This table brings together 6 crystals of space group P4/mmm that contain tungsten and their Poisson's ratio, elastic constant C33 and longitudinal speed of sound. The numbers come from MACE-MPA-0 calculations run in MACE.

| crystal | Poisson's ratio | C33 (GPa) | longitudinal speed of sound (km/s) |
|---|---|---|---|
| TiIr2W | 0.33 | 373 | 4.7 |
| Ta3Ru2W | 0.35 | 386 | 4.8 |
| TaWGe4 | 0.24 | 341 | 5.2 |
| VWGe4 | 0.19 | 277 | 5.4 |
| NbWGe4 | 0.22 | 342 | 5.6 |
| WTeO6 | 0.23 | 487 | 7.3 |

As a rule of thumb, the Poisson's ratio tends to be lower where the longitudinal speed of sound is higher. There are exceptions. Not all crystals follow this pattern. The longitudinal speed of sound is higher for WTeO6 (7.3 km/s) than for VWGe4 (5.4 km/s), whereas the Poisson's ratio of WTeO6 (0.23) is higher than that of VWGe4 (0.19). With only one element changing down its group, the longitudinal speed of sound wanders up and down: VWGe4 5.4 km/s, NbWGe4 5.6 km/s, TaWGe4 5.2 km/s.